### Crystals that contain yttrium: band gaps

This brief covers 15 crystals that contain yttrium. Their band gaps, as listed in the table, were calculated with PBE in GPAW 26.7.0. The crystal structures had been relaxed beforehand with PBEsol. The mean atomic mass requires no calculation beyond the formula and is given for reference.

\begin{tabular}{lrrr}
\hline
crystal & structure & band gap (eV) & mean atomic mass (u) \\
\hline
Y2TaNbO8 & Pnc2 & 3.068 & 48.3 \\
LaYS3 & P3m1 & 2.135 & 64.8 \\
YAlGa2N4 & P3m1 & 1.962 & 38.9 \\
YAl3N4 & Pmmm & 1.660 & 28.2 \\
RbY2CuS4 & Cmcm & 0.959 & 56.9 \\
YAlN2 & P4/mmm & 0.503 & 36.0 \\
YGa2In3N6 & Amm2 & 0.211 & 54.7 \\
YInAg2H8 & I-4 & 0.176 & 35.6 \\
Y2AlSi2Pb & C2/m & 0.000 & 78.0 \\
YTiAl2O6 & R32 & 0.000 & 28.7 \\
LaYB6C6 & R3m & 0.000 & 26.1 \\
YPd2Si2 & I4/mmm & 0.000 & 71.6 \\
YNi & Pnma & 0.000 & 73.8 \\
YTi3N & Pm-3m & 0.000 & 49.3 \\
Y2Mn2AlSb & Amm2 & 0.000 & 72.7 \\
\hline
\end{tabular}

YAl3N4 and YTiAl2O6 have nearly the same mean atomic mass (28.2 u and 28.7 u) but clearly different values of band gap (1.660 eV and 0.000 eV). For these crystals, mean atomic mass and band gap vary largely independently of one another.